Here we look at 9 crystals of three elements. Their mean nearest-neighbour distance and density were calculated with PW91+U, using VASP 6.6.1, and are given in the table. Only the mean atomic mass is not a calculated result here. It follows from the formula alone.

| crystal | structure | mean atomic mass (u) | mean nearest-neighbour distance (Å) | density (g/cm³) |
|---|---|---|---|---|
| CsMnI3 | P6_3/mmc | 113.71 | 3.198 | 4.35 |
| KMnI3 | P6_3/mmc | 94.95 | 3.169 | 3.85 |
| Ta2Pb2O7 | Fd-3m | 80.75 | 2.105 | 9.36 |
| Ta2Cd2O7 | Fd-3m | 63.52 | 2.066 | 7.99 |
| Ta2Mn2O7 | Fd-3m | 53.07 | 2.050 | 6.96 |
| Ca2Ta2O7 | Fd-3m | 50.37 | 2.069 | 6.32 |
| CaCdO2 | P4/mmm | 46.12 | 2.290 | 5.13 |
| Zn3NCl3 | Pm-3m | 45.21 | 2.412 | 4.68 |
| Ni3NCl3 | Pm-3m | 42.35 | 2.271 | 5.25 |

Crystals with a larger mean nearest-neighbour distance mostly have a lower density. Ta2Pb2O7 and Ta2Mn2O7 depart from this pattern. The mean nearest-neighbour distance is larger for Ta2Pb2O7 (2.105 Å) than for Ta2Mn2O7 (2.050 Å), yet the density of Ta2Pb2O7, at 9.36 g/cm³, is higher than the 6.96 g/cm³ found for Ta2Mn2O7. The largest mean nearest-neighbour distance we found belongs to CsMnI3, at 3.198 Å. The smallest belongs to Ta2Mn2O7, at 2.050 Å. Ta2Pb2O7 and Ca2Ta2O7 have nearly the same mean nearest-neighbour distance (2.105 Å and 2.069 Å), but their densities are clearly different (9.36 g/cm³ and 6.32 g/cm³).